Table of mean nearest-neighbour distance, formation energy and maximum zone-centre phonon frequency without LO shift for crystals of space group P2_1

The workflow computed mean nearest-neighbour distance, formation energy and maximum zone-centre phonon frequency without LO shift for 16 crystals of space group P2_1. It used MACE-MPA-0 as the method and MACE as the program. The results are collected in the following table.

| crystal | mean nearest-neighbour distance (Å) | formation energy (eV/atom) | max. phonon at Γ, no LO shift (cm⁻¹) |
|---|---|---|---|
| HfNbNO3 | 2.03 | −2.6792 | 708.9 |
| TiNbNO3 | 1.98 | −2.4111 | 709.0 |
| HfSiN2O | 1.75 | −1.8699 | 808.6 |
| CsAsH2O4 | 1.50 | −1.5384 | 2825.6 |
| Al2CoPt | 2.45 | −0.7533 | 352.3 |
| VCoSi2 | 2.34 | −0.4713 | 433.2 |
| Ru2SiGe | 2.43 | −0.4663 | 409.2 |
| CoReSi2 | 2.35 | −0.3984 | 419.6 |
| CoPtSiGe | 2.36 | −0.3251 | 363.3 |
| MnCoSiGe | 2.34 | −0.3236 | 345.6 |
| FePdAs2Se2 | 2.40 | −0.2974 | 231.4 |
| NbGaSi2 | 2.61 | −0.1594 | 306.5 |
| Si2PN3 | 1.72 | −0.1209 | 569.0 |
| Mn2AlSb | 2.54 | −0.0369 | 297.6 |
| InNi2Sb | 2.59 | −0.0357 | 193.9 |
| Ru2SiPb | 2.49 | 0.0463 | 375.4 |

Sorting by formation energy gives a rough picture of the maximum zone-centre phonon frequency without LO shift. Crystals with a higher formation energy mostly have a lower maximum zone-centre phonon frequency without LO shift. Si2PN3 and Al2CoPt are an example of an exception. Although the formation energy of Si2PN3 is higher, at −0.1209 eV/atom against −0.7533 eV/atom, its maximum zone-centre phonon frequency without LO shift is higher, at 569.0 cm⁻¹ against 352.3 cm⁻¹. The formation energy ranges from −2.6792 eV/atom for HfNbNO3 to 0.0463 eV/atom for Ru2SiPb.